## Point defects in crystals that contain tantalum and their calculated maximum shift of a host atom, outward shift of the neighbours and density of states near the Fermi level

The following table presents calculated values of the maximum shift of a host atom, outward shift of the neighbours and density of states near the Fermi level for 14 point defects in crystals that contain tantalum. The calculations were performed in VASP 6.6.1 with PBEsol.

```json
[
  {"crystal": "TaC", "crystal structure": "P6_3mc", "defect": "Ta vacancy (site 2 of 2), cell of 31 atoms", "max. shift of a host atom (Å)": 0.68, "mean outward shift of neighbours (Å)": 0.2, "DOS within 0.4 eV of the Fermi level (states/eV per atom)": 0.371},
  {"crystal": "Ta3CN2", "crystal structure": "Pmm2", "defect": "Ta vacancy (site 1 of 4), cell of 23 atoms", "max. shift of a host atom (Å)": 0.23, "mean outward shift of neighbours (Å)": 0.1, "DOS within 0.4 eV of the Fermi level (states/eV per atom)": 0.331},
  {"crystal": "TaSiC2", "crystal structure": "P6_3mc", "defect": "C vacancy (next to 1 Si and 3 Ta), cell of 31 atoms", "max. shift of a host atom (Å)": 0.19, "mean outward shift of neighbours (Å)": -0.1, "DOS within 0.4 eV of the Fermi level (states/eV per atom)": 0.342},
  {"crystal": "TiTa2N3", "crystal structure": "I4/mmm", "defect": "N vacancy (next to 5 Ta and 1 Ti), cell of 29 atoms", "max. shift of a host atom (Å)": 0.17, "mean outward shift of neighbours (Å)": -0.1, "DOS within 0.4 eV of the Fermi level (states/eV per atom)": 0.383},
  {"crystal": "TaN", "crystal structure": "WC type", "defect": "Ta vacancy, cell of 35 atoms", "max. shift of a host atom (Å)": 0.15, "mean outward shift of neighbours (Å)": 0.1, "DOS within 0.4 eV of the Fermi level (states/eV per atom)": 0.195},
  {"crystal": "TiTa3Nb2C3", "crystal structure": "Cm", "defect": "C vacancy (next to 1 Nb and 5 Ta), cell of 26 atoms", "max. shift of a host atom (Å)": 0.13, "mean outward shift of neighbours (Å)": 0.0, "DOS within 0.4 eV of the Fermi level (states/eV per atom)": 0.513},
  {"crystal": "Ti2TaNbSi4", "crystal structure": "Pmmm", "defect": "Ta vacancy, cell of 31 atoms", "max. shift of a host atom (Å)": 0.13, "mean outward shift of neighbours (Å)": -0.1, "DOS within 0.4 eV of the Fermi level (states/eV per atom)": 0.551},
  {"crystal": "ZrTaIr2Si2", "crystal structure": "Pmn2_1", "defect": "Si-on-Ir antisite (site 2 of 2), cell of 24 atoms", "max. shift of a host atom (Å)": 0.11, "mean outward shift of neighbours (Å)": 0.1, "DOS within 0.4 eV of the Fermi level (states/eV per atom)": 0.422},
  {"crystal": "HfTaC2", "crystal structure": "R-3m", "defect": "C vacancy, cell of 27 atoms", "max. shift of a host atom (Å)": 0.10, "mean outward shift of neighbours (Å)": 0.1, "DOS within 0.4 eV of the Fermi level (states/eV per atom)": 0.254},
  {"crystal": "Ta2V", "crystal structure": "I4/mmm", "defect": "V vacancy, cell of 26 atoms", "max. shift of a host atom (Å)": 0.09, "mean outward shift of neighbours (Å)": -0.1, "DOS within 0.4 eV of the Fermi level (states/eV per atom)": 1.355},
  {"crystal": "TaFe2", "crystal structure": "cubic Laves", "defect": "Fe vacancy, cell of 23 atoms", "max. shift of a host atom (Å)": 0.08, "mean outward shift of neighbours (Å)": -0.1, "DOS within 0.4 eV of the Fermi level (states/eV per atom)": 1.216},
  {"crystal": "TiTaWN3", "crystal structure": "P-6", "defect": "W-on-Ta antisite, cell of 36 atoms", "max. shift of a host atom (Å)": 0.03, "mean outward shift of neighbours (Å)": 0.0, "DOS within 0.4 eV of the Fermi level (states/eV per atom)": 0.193},
  {"crystal": "TaNbCN", "crystal structure": "R3m", "defect": "Ta-on-Nb antisite, cell of 28 atoms", "max. shift of a host atom (Å)": 0.02, "mean outward shift of neighbours (Å)": 0.0, "DOS within 0.4 eV of the Fermi level (states/eV per atom)": 0.307},
  {"crystal": "TaNb2N3", "crystal structure": "P-62m", "defect": "Nb-on-Ta antisite, cell of 36 atoms", "max. shift of a host atom (Å)": 0.01, "mean outward shift of neighbours (Å)": 0.0, "DOS within 0.4 eV of the Fermi level (states/eV per atom)": 0.105}
]
```

For the crystals considered here, the outward shift of the neighbours and the maximum shift of a host atom vary largely independently of each other. Of the crystals in the table, the Ta vacancy in TaC has the largest maximum shift of a host atom (0.68 Å) and the Nb-on-Ta antisite in TaNb2N3 the smallest (0.01 Å).